The table below lists the band gaps of 6 crystals that contain tellurium, calculated with HSE06 in the unnamed code. The structures themselves were relaxed with rVV10, not with the method used for the values. The mean atomic mass is not a calculated result. It follows directly from the formula.

```
crystal            band gap (eV)  mean atomic mass (u)
Sb2TeSe (P3m1)              0.22                112.52
TiPtMo2Te8 (Pmm2)           0.00                121.30
Mo3Te5Se (R3)               0.74                111.65
Hf3WTe3Se5 (P3m1)           0.00                124.75
PbAs2Te2O2 (R-3m)           0.99                 92.03
Zr2MoSnTe8 (P2/m)           0.00                118.16
```

In most cases a crystal with a larger band gap than another has a lower mean atomic mass.